Listed below are 7 crystals of space group Pmmm with their density, formation energy and lattice parameter a. All values were computed with MS-B86bl using VASP.

```
crystal,density (g/cm³),formation energy (eV/atom),a (Å)
AlNiCuIr,11.523,-0.3989,2.99
AlCoNiIr,11.381,-0.4023,3.57
AlInSe2,5.118,-0.4370,3.67
AlFeNiIr,10.993,-0.4482,3.36
Si3SnO8,5.025,-2.1075,2.82
Si3GeO8,4.727,-2.2479,2.73
TiSi3O8,4.144,-2.5643,2.74
```

A higher density mostly goes with a higher formation energy in these crystals. An exception is AlFeNiIr: its density is higher than that of AlInSe2 (10.993 g/cm³ against 5.118 g/cm³), yet its formation energy is lower (-0.4482 eV/atom against -0.4370 eV/atom). AlInSe2 (density 5.118 g/cm³) and Si3SnO8 (density 5.025 g/cm³) are nearly equal in density but not in formation energy, which is -0.4370 eV/atom for AlInSe2 and -2.1075 eV/atom for Si3SnO8. AlNiCuIr has the highest formation energy in the table, -0.3989 eV/atom. The lowest is that of TiSi3O8, -2.5643 eV/atom. Mean formation energy: -2.3066 eV/atom for the 3 crystals that contain oxygen, -0.4216 eV/atom for the rest.